Below are the volume per atom, formation energy and net spin moment per atom of 8 crystals that contain copper, as calculated using PBE+U in VASP. Mean atomic masses are taken from the formulae rather than from the calculations.

```
crystal              volume per atom (Å³)  formation energy (eV/atom)  net moment per atom (μB)  mean atomic mass (u)
GdNb2CuPd8 (I4/mmm)                  16.3                       -0.45                      0.00                   105
EuIn4Cu (Cmcm)                       24.7                       -0.28                      0.00                   112
Eu3Cu3Bi4 (I-43d)                    26.8                       -0.42                      0.00                   148
EuCu5Ag (Pnma)                       16.2                       -0.07                      0.00                    83
BaV2CuF11 (I4/m)                     12.2                       -2.97                      0.13                    34
MgCrCuO4 (Pnma)                      11.1                       -1.90                      0.14                    29
CoCu2F6 (P-3m1)                      12.2                       -1.92                      0.56                    33
Gd3Ga8Cu3 (Immm)                     18.2                       -0.46                      1.55                    87
```

Splitting the table, the 3 crystals that contain europium give a mean net spin moment per atom of 0.00 μB and the others 0.48 μB. Broadly, formation energy and net spin moment per atom move in opposite directions: where the formation energy is higher, the net spin moment per atom is usually smaller. Compare Gd3Ga8Cu3 with BaV2CuF11: formation energy -0.46 eV/atom against -2.97 eV/atom, net spin moment per atom 1.55 μB against 0.13 μB. Here the higher formation energy comes with a larger net spin moment per atom, contrary to the tendency.